### Crystals of space group P3m1: minimum optical phonon frequency and maximum zone-centre phonon frequency without LO shift from calculations

What you see in the table are the minimum optical phonon frequency and maximum zone-centre phonon frequency without LO shift of 20 crystals of space group P3m1, calculated with PBE using VASP.

| crystal | min. optical phonon at Γ (cm⁻¹) | max. phonon at Γ, no LO shift (cm⁻¹) |
|---|---|---|
| HgPbS2 | 14 | 247 |
| LaAgSO | 16 | 263 |
| InAuTeSe | 21 | 207 |
| LiInTe2 | 27 | 336 |
| ZnGeAsN | 29 | 471 |
| In2BSb2As | 31 | 569 |
| AlIn2Sb2P | 38 | 311 |
| ZnSiSb2 | 40 | 340 |
| MgCd2S3 | 41 | 345 |
| Ge7Sn | 42 | 266 |
| BeCdTeSe | 50 | 487 |
| Si3Pb | 57 | 429 |
| Al2GaAs3 | 60 | 360 |
| CdGeAsN | 71 | 655 |
| Al3CuPt | 107 | 360 |
| B2SbAs | 107 | 651 |
| LaYO3 | 113 | 479 |
| GaAl3N4 | 131 | 794 |
| NbMoCN | 194 | 638 |
| YScN2 | 220 | 527 |

The minimum optical phonon frequency and the maximum zone-centre phonon frequency without LO shift mostly go up together here. Where the minimum optical phonon frequency is higher, the maximum zone-centre phonon frequency without LO shift is usually higher too. Al2GaAs3 and In2BSb2As go against the trend. Al2GaAs3 has the higher minimum optical phonon frequency of the two (60 cm⁻¹ versus 31 cm⁻¹), but its maximum zone-centre phonon frequency without LO shift of 360 cm⁻¹ is lower than the 569 cm⁻¹ we get for In2BSb2As. The same thing happens with Ge7Sn and ZnGeAsN. Ge7Sn has a higher minimum optical phonon frequency than ZnGeAsN (42 cm⁻¹ versus 29 cm⁻¹), and still its maximum zone-centre phonon frequency without LO shift is lower, 266 cm⁻¹ compared with 471 cm⁻¹.